# Computed volume per atom, density and band gap for crystals of space group P6_422

This table collects the volume per atom, density and band gap of 14 crystals of space group P6_422. Each value was calculated in Quantum ESPRESSO with PBE.

```json
[
  {"crystal": "CO2", "volume per atom (Å³)": 8.204, "density (g/cm³)": 2.969, "band gap (eV)": 6.2},
  {"crystal": "SiO2", "volume per atom (Å³)": 14.025, "density (g/cm³)": 2.371, "band gap (eV)": 5.6},
  {"crystal": "HfO2", "volume per atom (Å³)": 25.221, "density (g/cm³)": 4.619, "band gap (eV)": 4.4},
  {"crystal": "GeO2", "volume per atom (Å³)": 16.860, "density (g/cm³)": 3.435, "band gap (eV)": 3.0},
  {"crystal": "ZnS", "volume per atom (Å³)": 18.161, "density (g/cm³)": 4.455, "band gap (eV)": 1.4},
  {"crystal": "CrSi2", "volume per atom (Å³)": 11.890, "density (g/cm³)": 5.036, "band gap (eV)": 0.3},
  {"crystal": "VSi2", "volume per atom (Å³)": 12.773, "density (g/cm³)": 4.641, "band gap (eV)": 0.0},
  {"crystal": "NbCu2", "volume per atom (Å³)": 14.350, "density (g/cm³)": 8.486, "band gap (eV)": 0.0},
  {"crystal": "CdTe", "volume per atom (Å³)": 32.376, "density (g/cm³)": 6.155, "band gap (eV)": 0.0},
  {"crystal": "WPb2", "volume per atom (Å³)": 22.801, "density (g/cm³)": 14.523, "band gap (eV)": 0.0},
  {"crystal": "WSn2", "volume per atom (Å³)": 19.970, "density (g/cm³)": 11.676, "band gap (eV)": 0.0},
  {"crystal": "WSi2", "volume per atom (Å³)": 13.610, "density (g/cm³)": 9.761, "band gap (eV)": 0.0},
  {"crystal": "HgTe", "volume per atom (Å³)": 33.008, "density (g/cm³)": 8.255, "band gap (eV)": 0.0},
  {"crystal": "NbSi2", "volume per atom (Å³)": 14.738, "density (g/cm³)": 5.599, "band gap (eV)": 0.0}
]
```

A crystal with a larger band gap usually has a lower density, with some exceptions. CO2 and SiO2 run against this tendency. CO2 has the larger band gap of the two (6.2 eV and 5.6 eV), while its density is higher (2.969 g/cm³ and 2.371 g/cm³).